For 10 point defects in crystals that contain magnesium, the gap between filled and empty levels and maximum atomic spin moment given below were calculated with TPSS, using VASP 6.6.1. Before these calculations, the structures had been relaxed with r2SCAN.

```
crystal       crystal structure                              defect  gap between filled and empty levels (eV)  max. spin moment of an atom (μB)
MgSe                   wurtzite        Mg vacancy, cell of 35 atoms                                     0.000                              0.25
MgSiN2                   Pna2_1          Sb-doped, cell of 32 atoms                                     0.266                              0.28
MgSiAs2                   I-42d          Ge-doped, cell of 32 atoms                                     0.291                              0.28
Mg2SeS                     P3m1          As-doped, cell of 32 atoms                                     0.132                              0.31
Na2MgSe2                   Ibam          As-doped, cell of 30 atoms                                     0.370                              0.32
RbMgBO3                P6_3/mmc          Ge-doped, cell of 36 atoms                                     1.177                              0.33
Mg4ZnHgSe2S4                 Cm          Bi-doped, cell of 24 atoms                                     0.103                              0.34
MgV2O6                     C2/m  Mg-on-V antisite, cell of 27 atoms                                     1.474                              0.40
CsMgCl3                P6_3/mmc           S-doped, cell of 30 atoms                                     1.001                              0.50
MgZn3O4                    P3m1          Mn-doped, cell of 32 atoms                                     0.000                              1.03
```

For these crystals, the gap between filled and empty levels and the maximum atomic spin moment appear unrelated.